The distance to the site's neighbours and substitution energy of 18 lanthanum-doped crystals were obtained from PET-OMat-S calculations performed with UPET and are collected in the table.

```
crystal    crystal structure                      defect  mean distance to neighbours (Å)  substitution energy (eV)
TiO2                I4_1/amd  La-doped, cell of 30 atoms                           2.3041                       2.0
Ba2ZrTiO6               P4mm  La-doped, cell of 40 atoms                           2.3321                       3.1
TiN                rock salt  La-doped, cell of 54 atoms                           2.3437                       4.1
LiNbO3                   R3c  La-doped, cell of 40 atoms                           2.3564                       3.3
MgZnO2                P4/mmm  La-doped, cell of 32 atoms                           2.3652                       1.1
ScNbO4                  P2/c  La-doped, cell of 24 atoms                           2.3902                       0.3
ThGeO4              I4_1/amd  La-doped, cell of 36 atoms                           2.4992                       2.9
BaF2                fluorite  La-doped, cell of 24 atoms                           2.5013                       0.9
GdBi2IO4              P4/mmm  La-doped, cell of 32 atoms                           2.5083                       0.0
ThSc3As4               Pm-3m  La-doped, cell of 32 atoms                           2.8593                       0.0
BaSrNb2O6              Fm-3m  La-doped, cell of 40 atoms                           2.8701                       0.3
ThWB4                   Cmmm  La-doped, cell of 24 atoms                           2.9282                       0.5
ThB6                   Pm-3m  La-doped, cell of 28 atoms                           3.0284                      -0.5
Ca5P8                   C2/m  La-doped, cell of 26 atoms                           3.0806                      -0.4
YRu2Si2               I4/mmm  La-doped, cell of 25 atoms                           3.2593                       0.2
SrPd5                 P6/mmm  La-doped, cell of 36 atoms                           3.3635                      -1.4
SrAlGaTe4               I222  La-doped, cell of 28 atoms                           3.4353                       0.1
Y                        hcp  La-doped, cell of 36 atoms                           3.6270                       0.1
```

Among the crystals listed, the substitution energy is highest for La-doped TiN, at 4.1 eV, and lowest for La-doped SrPd5, at -1.4 eV. A tendency is observed for the substitution energy to be lower where the distance to the site's neighbours is larger.

La-doped Y goes against this: its distance to the site's neighbours is larger than that of La-doped ThB6 (3.6270 Å against 3.0284 Å), yet its substitution energy is higher (0.1 eV against -0.5 eV). For La-doped YRu2Si2 relative to La-doped GdBi2IO4, too, the tendency is not observed. With 3.2593 Å against 2.5083 Å, the distance to the site's neighbours of La-doped YRu2Si2 is larger, whereas its substitution energy of 0.2 eV is higher than the value of 0.0 eV found for La-doped GdBi2IO4. A pair with closely matching distances to the site's neighbours is formed by La-doped TiN (2.3437 Å) and La-doped ScNbO4 (2.3902 Å). Their substitution energies are nevertheless clearly apart, at 4.1 eV and 0.3 eV. Neutral defects are considered, with energies referred to exchange of atoms with the pure elements.